## Layer spacing, electron affinity, minimum direct gap and ionisation energy of sheets that contain oxygen

I calculated layer spacing, electron affinity, minimum direct gap and ionisation energy for 11 sheets that contain oxygen with rev-vdW-DF2, using VASP 6.6.1. The results are collected in the table below.

| crystal | form | layer spacing (Å) | electron affinity (eV) | minimum direct gap (eV) | ionisation energy (eV) |
|---|---|---|---|---|---|
| MgSnO2 | 2 layers | 10.44 | 3.752 | 2.0 | 5.1 |
| WMoBr4O4 | 2 layers | 8.48 | 5.997 | 1.0 | 6.9 |
| V2Sn3O8 | 3 layers | 6.72 | 3.733 | 2.0 | 5.8 |
| PbHClO | 2 layers | 6.50 | 3.182 | 2.9 | 6.1 |
| PdSeO3 | 2 layers | 6.15 | 4.335 | 1.2 | 5.3 |
| SnPHO3 | 2 layers | 6.10 | 2.523 | 4.0 | 6.2 |
| WO2 | turned 180°, O over O | 5.44 | 5.263 | 1.7 | 6.5 |
| MgSn2O3 | 2 layers | 4.94 | 3.748 | 0.8 | 4.4 |
| PbC2O4 | 2 layers | 4.78 | 3.036 | 2.9 | 5.9 |
| GeO | 3 layers | 4.43 | 3.793 | 1.4 | 5.1 |
| PtO2 | 4 layers | 4.12 | 5.865 | 1.9 | 7.2 |

- As a rule, the electron affinity is smaller where the minimum direct gap is larger, though not in every case.
- This does not hold for PtO2 and MgSn2O3. Although PtO2 has the larger minimum direct gap (1.9 eV against 0.8 eV), its electron affinity of 5.865 eV is larger than that of MgSn2O3, 3.748 eV.
- The largest minimum direct gap in the table belongs to SnPHO3 (4.0 eV), the smallest to MgSn2O3 (0.8 eV).